The following effective hole mass, formation energy and effective electron mass of 8 crystals of three elements were calculated with VASP at the rev-vdW-DF2 level.

```
crystal	structure	hole mass (mₑ)	formation energy (eV/atom)	electron mass (mₑ)
Ge4Se3S	Cmc2_1	0.37	-0.28	0.23
Ge3SnSe4	Cc	0.46	-0.30	0.22
Sn2SeS	Pmn2_1	0.25	-0.53	0.17
CdGeO2	Pnma	1.16	-1.13	0.81
CdSnO2	Aem2	1.15	-1.19	1.41
GeSnO2	Aem2	1.09	-1.26	0.43
Ge3SnO4	Pm	0.59	-1.30	0.59
Ca3SnBr8	P3m1	2.72	-2.00	0.50
```

The effective hole mass of Ca3SnBr8, 2.72 mₑ, is the largest effective hole mass listed, while that of Sn2SeS, 0.25 mₑ, is the smallest effective hole mass. A larger effective electron mass generally goes with a larger effective hole mass across these crystals. Compare CdSnO2 with Ca3SnBr8: the effective electron mass is 1.41 mₑ against 0.50 mₑ, while the effective hole mass is 1.15 mₑ against 2.72 mₑ, so the effective hole mass of CdSnO2 is smaller despite its larger effective electron mass.